# Calculated net spin moments per atom of crystals of space group Pmmm

For 14 crystals of space group Pmmm, we calculated the net spin moments per atom with revPBE as implemented in FLEUR. Structural relaxation was carried out earlier with a separate method, PBEsol. The calculations do not provide the mean atomic mass. It is obtained from the formula of each crystal.

```
crystal,net moment per atom (μB),mean atomic mass (u)
FeCoCuPd,1.24,71.2
Fe2PdPt,1.63,103.3
Fe2CoPt,1.82,91.4
MnCoNiPt,1.13,91.9
MnFePt2,0.00,125.2
MnFeNi2,0.00,57.0
CoNiPtRu,0.70,103.4
MnFe4Pd2Pt,1.91,85.8
MnCoPdPt,1.42,103.8
VFeCo2N,0.61,47.7
Fe2NiPt,1.60,91.4
FeCoNiPt,1.40,92.1
NiPtRhRu,0.00,114.4
MnFeCoPd,1.61,69.0
```

For these crystals, knowing the mean atomic mass says little about the net spin moment per atom. The mean atomic mass is almost equal for Fe2PdPt (103.3 u) and CoNiPtRu (103.4 u), whereas the net spin moment per atom is 1.63 μB and 0.70 μB, respectively. Separating the 5 crystals that contain palladium from the rest gives mean net spin moment per atom values of 1.56 μB and 0.81 μB, respectively.